# Computed band gaps of selected crystals that contain hafnium

The table lists the band gaps of 6 crystals that contain hafnium, calculated with LDA in GPAW 26.7.0. Structural relaxation had been carried out beforehand with PBE+D3(BJ). Values of the mean atomic mass follow from the composition and were not obtained from the calculations.

| crystal | structure | band gap (eV) | mean atomic mass (u) |
|---|---|---|---|
| HfCl3 | P-31m | 0.000 | 71.2 |
| HfSnSe2S2 | P3m1 | 0.471 | 86.5 |
| HfVPtTe6 | P3m1 | 0.000 | 132.2 |
| HfS3 | P2_1/m | 0.846 | 68.7 |
| HfTiGe2O8 | Pmm2 | 1.922 | 41.6 |
| HfSnSe4 | P-3m1 | 0.155 | 102.2 |

For most crystals in the table, a larger band gap corresponds to a lower mean atomic mass. This does not hold for HfSnSe4 and HfCl3: HfSnSe4 has the larger band gap of the two, 0.155 eV compared with 0.000 eV, while its mean atomic mass of 102.2 u is higher than the 71.2 u of HfCl3.